# Calculated volume per atom and density of crystals of two elements

For this exercise we took 7 crystals of two elements and calculated their volume per atom and density with BLYP+D3, using VASP. The results are in the table. The column with the mean atomic mass was taken from the formulas, not from the calculations.

```json
[
  {"crystal": "In2Au", "structure": "antifluorite", "mean atomic mass (u)": 142.20, "volume per atom (Å³)": 25.44, "density (g/cm³)": 9.28},
  {"crystal": "HfSi2", "structure": "Cmcm", "mean atomic mass (u)": 78.22, "volume per atom (Å³)": 16.37, "density (g/cm³)": 7.93},
  {"crystal": "CaNi2", "structure": "cubic Laves", "mean atomic mass (u)": 52.49, "volume per atom (Å³)": 14.57, "density (g/cm³)": 5.98},
  {"crystal": "Cu2O", "structure": "Pn-3m", "mean atomic mass (u)": 47.70, "volume per atom (Å³)": 13.43, "density (g/cm³)": 5.90},
  {"crystal": "Re2C", "structure": "P6_3/mmc", "mean atomic mass (u)": 128.14, "volume per atom (Å³)": 11.83, "density (g/cm³)": 17.99},
  {"crystal": "ZrO2", "structure": "Pca2_1", "mean atomic mass (u)": 41.07, "volume per atom (Å³)": 11.70, "density (g/cm³)": 5.83},
  {"crystal": "LiF", "structure": "rock salt", "mean atomic mass (u)": 12.97, "volume per atom (Å³)": 7.64, "density (g/cm³)": 2.82}
]
```

The density was highest for Re2C at 17.99 g/cm³ and lowest for LiF at 2.82 g/cm³. When we sorted the crystals by density, the mean atomic mass mostly rose along with it: where the density was higher, the mean atomic mass was usually higher too. The trend did not hold for every pair. Re2C had the higher density (17.99 g/cm³ against 9.28 g/cm³), yet its mean atomic mass (128.14 u) was lower than that of In2Au (142.20 u). Although the atoms of In2Au were heavier, it was the less dense of the two. The reason was that they took up more room: 25.44 Å³ per atom against 11.83 Å³ for Re2C. Density is the mean atomic mass divided by the volume per atom, so the larger volume more than made up for the extra mass.